# Change in volume per atom, distance to the site's neighbours and substitution energy for a set of point defects in crystals that contain selenium

For 8 point defects in crystals that contain selenium, we calculated the change in volume per atom, distance to the site's neighbours and substitution energy with PBE+D3(BJ), using VASP 6.6.1, and collect the results in the following table.

```
crystal	crystal structure	defect	change in volume (%)	mean distance to neighbours (Å)	substitution energy (eV)
TaSe2	P6_3/mmc	Cl-doped, cell of 24 atoms	-0.4	2.593	-0.856
PtSn3Se2S6	Cm	Cl-doped, cell of 24 atoms	-0.1	2.729	-0.235
HfSnSe3S	P3m1	Br-doped, cell of 24 atoms	2.7	2.884	-0.148
Se	P3_121	Si-doped, cell of 27 atoms	-3.4	2.424	0.393
Sn2SeS3	P3m1	Ga-doped, +1% biaxial strain in the (0001) plane, cell of 24 atoms	-4.1	2.524	0.796
ScSbTe2Se	R3m	P-doped, cell of 35 atoms	-2.1	2.536	1.288
HfSe2	CdI2 type	P-doped, −3% biaxial strain in the (0001) plane, cell of 27 atoms	-0.7	2.521	1.677
HfSeS	P3m1	Sb-doped, cell of 36 atoms	0.8	2.909	3.257
```

Among the crystals in the table, Sb-doped HfSeS has the highest substitution energy (3.257 eV) and Cl-doped TaSe2 has the lowest substitution energy (−0.856 eV). No clear trend links the change in volume per atom to the substitution energy in this table. For the 3 crystals that contain hafnium, the mean substitution energy comes to 1.595 eV. The other crystals give a mean of 0.277 eV.

The defects are neutral, and their energies refer to atoms exchanged with the pure elements.